# Results for crystals that contain cadmium, elastic constant C11, bulk modulus and volume per atom

Below are elastic constant C11, bulk modulus and volume per atom for 10 crystals that contain cadmium. Every value comes from MACE-MPA-0 calculations done in MACE.

| crystal | structure | C11 (GPa) | bulk modulus (GPa) | volume per atom (Å³) |
|---|---|---|---|---|
| Sc3ZnGaCdO8 | R3m | 244.16 | 149.37 | 12.46 |
| Zn2CdO3 | P3m1 | 147.94 | 110.36 | 13.83 |
| HgCdSe2 | P4/mmm | 81.12 | 52.64 | 24.24 |
| EuCd2SbAs | P-3m1 | 77.56 | 45.33 | 27.84 |
| MnCdTe2 | R-3m | 70.09 | 46.77 | 26.75 |
| CaAlCd | P-62m | 69.58 | 40.17 | 24.21 |
| Cd2TeS | R3m | 62.29 | 40.06 | 31.29 |
| CdHg2Se3 | P3m1 | 61.53 | 39.02 | 30.86 |
| Cd3As2 | Ia-3 | 51.94 | 43.53 | 27.12 |
| NaCd3 | Fm-3m | 29.62 | 27.58 | 23.32 |

On the whole, bulk modulus and elastic constant C11 rise together. Where the bulk modulus is higher, the elastic constant C11 is mostly higher too. Compared with Cd2TeS, Cd3As2 has a higher bulk modulus, 43.53 GPa against 40.06 GPa, and nevertheless a lower elastic constant C11, 51.94 GPa against 62.29 GPa. At the top of the range sits Sc3ZnGaCdO8, with an elastic constant C11 of 244.16 GPa. NaCd3 is at the bottom with 29.62 GPa.